We calculated the mean nearest-neighbour distance, bulk modulus and Debye temperature of 8 crystals that contain indium with PET-OMAD-S+D3(BJ), using UPET 0.3.1. The results are collected in the table.

| crystal | mean nearest-neighbour distance (Å) | bulk modulus (GPa) | elastic Debye temperature (K) |
|---|---|---|---|
| In4GeBi2Te (I-42m) | 2.70 | 40.84 | 146.17 |
| AlGaInSb3 (Cm) | 2.65 | 51.95 | 225.94 |
| Ga4InSb5 (I-4m2) | 2.64 | 51.62 | 220.48 |
| In4SbAs2P (P-42m) | 2.59 | 57.13 | 227.31 |
| InP (zinc blende) | 2.52 | 71.05 | 288.55 |
| AlGaIn2As2P2 (Fmm2) | 2.42 | 70.53 | 298.91 |
| Sc2AlInN4 (Cm) | 2.14 | 203.77 | 735.97 |
| Ga4InN5 (I-4m2) | 1.96 | 175.96 | 525.89 |

The highest bulk modulus in the table belongs to Sc2AlInN4, at 203.77 GPa. The lowest belongs to In4GeBi2Te, at 40.84 GPa. There is a tendency for the bulk modulus to be higher when the Debye temperature is higher. Compare AlGaIn2As2P2 with InP. The Debye temperature of AlGaIn2As2P2 is higher (298.91 K against 288.55 K), while its bulk modulus is lower (70.53 GPa against 71.05 GPa), contrary to the tendency. If we separate the 3 crystals that contain antimony from the rest, their mean bulk modulus is 53.57 GPa, against 112.43 GPa for the rest.

Whether each of these crystals can be made is not something these calculations answer. Some of them exist only on paper.